Lattice parameter b, maximum zone-centre phonon frequency without LO shift and Young's modulus in crystals of space group F222

Below are lattice parameter b, maximum zone-centre phonon frequency without LO shift and Young's modulus for 11 crystals of space group F222. All values come from SevenNet-l3i5 calculations run in SevenNet 0.13.0. The calculations say nothing about whether all of these crystals can be prepared. A number of them are purely hypothetical so far.

| crystal | b (Å) | max. phonon at Γ, no LO shift (cm⁻¹) | Young's modulus (GPa) |
|---|---|---|---|
| Cd2AuPtPb2 | 9.665 | 150 | 30.47 |
| Cd2NiAuPb2 | 9.784 | 181 | 31.50 |
| ScTaGe4 | 8.843 | 298 | 144.37 |
| MoSiGe | 8.559 | 324 | 167.08 |
| TiVGe4 | 8.492 | 329 | 135.49 |
| TiWSi2Ge2 | 8.612 | 370 | 177.83 |
| TiTaSi2Ge2 | 8.556 | 390 | 200.26 |
| HfTiSi4 | 8.322 | 390 | 166.37 |
| TiNbSi4 | 8.291 | 433 | 181.41 |
| TiVSi4 | 8.074 | 447 | 174.72 |
| VAlAg4O6 | 8.231 | 608 | 82.29 |

VAlAg4O6 has the highest maximum zone-centre phonon frequency without LO shift in the table (608 cm⁻¹), and Cd2AuPtPb2 has the lowest maximum zone-centre phonon frequency without LO shift (150 cm⁻¹). Lattice parameter b and maximum zone-centre phonon frequency without LO shift mostly change in opposite directions, with larger lattice parameters b going along with lower maximum zone-centre phonon frequencies without LO shift. The trend does not always hold. Cd2NiAuPb2 has a larger lattice parameter b than Cd2AuPtPb2 (9.784 Å against 9.665 Å), yet its maximum zone-centre phonon frequency without LO shift is higher: 181 cm⁻¹ compared with 150 cm⁻¹. Crystals that contain vanadium, 3 in number, average 461 cm⁻¹ in maximum zone-centre phonon frequency without LO shift, compared with 317 cm⁻¹ for the rest.